# Point defects in crystals that contain manganese compared by density of states near the Fermi level and maximum atomic spin moment

For 8 point defects in crystals that contain manganese, the density of states near the Fermi level and maximum atomic spin moment were calculated with PBE using GPAW, and the results are collected below. The crystal structures were relaxed with PBEsol before these calculations.

```
crystal     crystal structure                      defect  DOS within 0.4 eV of the Fermi level (states/eV per atom)  max. spin moment of an atom (μB)
Mn2Co21B6               Fm-3m  Fe-doped, cell of 29 atoms                                                       1.15                               2.5
Mn3AlC                  Pm-3m                       25% B                                                       0.85                               1.4
MnAuSb           half-Heusler  Fe-doped, cell of 24 atoms                                                       0.56                               4.1
MnZn                CsCl type                      25% Ni                                                       0.55                               2.7
MnB2                   P6/mmm  Ag-doped, cell of 24 atoms                                                       0.35                               2.3
MnInH3                    R3m                      25% Fe                                                       0.33                               1.1
MnCu2SnS4               I-42m                      25% Pd                                                       0.33                               3.7
MnGaCu2Te4                I-4  Sn-doped, cell of 32 atoms                                                       0.28                               3.9
```

In this table, the maximum atomic spin moment and the density of states near the Fermi level show no clear relation. The maximum atomic spin moment ranges from 1.1 μB for MnInH3 with 25% Fe up to 4.1 μB for Fe-doped MnAuSb.